## Computed values of volume per atom, effective hole mass and band gap for crystals of space group Immm

In the table that follows, 11 crystals of space group Immm are listed together with their volume per atom, effective hole mass and band gap, as calculated with LAK in VASP 6.6.1. The column of mean atomic masses is derived from the formulae and does not depend on the calculations.

\begin{tabular}{lrrrr}
\hline
crystal & mean atomic mass (u) & volume per atom (Å³) & hole mass (mₑ) & band gap (eV) \\
\hline
Si3SnO8 & 28 & 9.0 & 1.395 & 4.72 \\
Si2GeSnO8 & 31 & 9.3 & 1.380 & 3.44 \\
HfTiSi2O8 & 34 & 9.7 & 1.764 & 1.92 \\
HfSi2GeO8 & 36 & 9.5 & 1.562 & 3.34 \\
ZrHfSi2O8 & 38 & 10.3 & 1.733 & 2.33 \\
HfSiGe2O8 & 40 & 9.9 & 1.625 & 3.39 \\
HfSi2SnO8 & 40 & 10.1 & 1.577 & 3.60 \\
HfSiSn2O8 & 48 & 11.3 & 1.661 & 3.01 \\
Hf3SiO8 & 58 & 11.4 & 1.760 & 3.43 \\
Mg3Te2Se & 68 & 25.0 & 0.517 & 0.96 \\
CuBiO2 & 76 & 17.4 & 1.514 & 1.00 \\
\hline
\end{tabular}

Of all entries, the volume per atom of Mg3Te2Se is the largest, with 25.0 Å³. The volume per atom of Si3SnO8 is the smallest, with 9.0 Å³. The volume per atom and the mean atomic mass are broadly related in the same sense, a larger volume per atom usually going with a higher mean atomic mass. The tendency does not hold for ZrHfSi2O8 and HfSiGe2O8. Here ZrHfSi2O8 has the larger volume per atom (10.3 Å³, against 9.9 Å³ for HfSiGe2O8), but its mean atomic mass, 38 u, is lower than the 40 u found for HfSiGe2O8. The 7 crystals that contain hafnium have a mean volume per atom of 10.3 Å³, while the mean for the remaining crystals is 15.2 Å³.

Some of these crystals exist only on paper, and calculations of this kind do not show which of them can be made.